## Lattice parameter a and band gap for a set of crystals of space group Pmm2

For 6 crystals of space group Pmm2 I computed lattice parameter a and band gap at the PBEsol+D3(BJ) level in SIESTA. The table gives the values. With PBEsol+D3(BJ), calculated band gaps usually come out smaller than measured values.

| crystal | a (Å) | band gap (eV) |
|---|---|---|
| In4BiSbP2 | 4.382 | 0.00 |
| Cd3HgSe2S2 | 4.195 | 0.46 |
| GaInAsP | 4.045 | 0.43 |
| GaInSbAs | 4.271 | 0.00 |
| AlInSbP | 4.183 | 0.42 |
| Zn3HgSe2S2 | 3.920 | 0.86 |

The mean band gap is 0.14 eV for the 3 crystals that contain antimony and 0.58 eV for those that do not. Crystals with a larger lattice parameter a mostly have a smaller band gap. Cd3HgSe2S2 and GaInAsP are an exception. Cd3HgSe2S2 has the larger lattice parameter a (4.195 Å against 4.045 Å). Yet its band gap is larger, at 0.46 eV against 0.43 eV.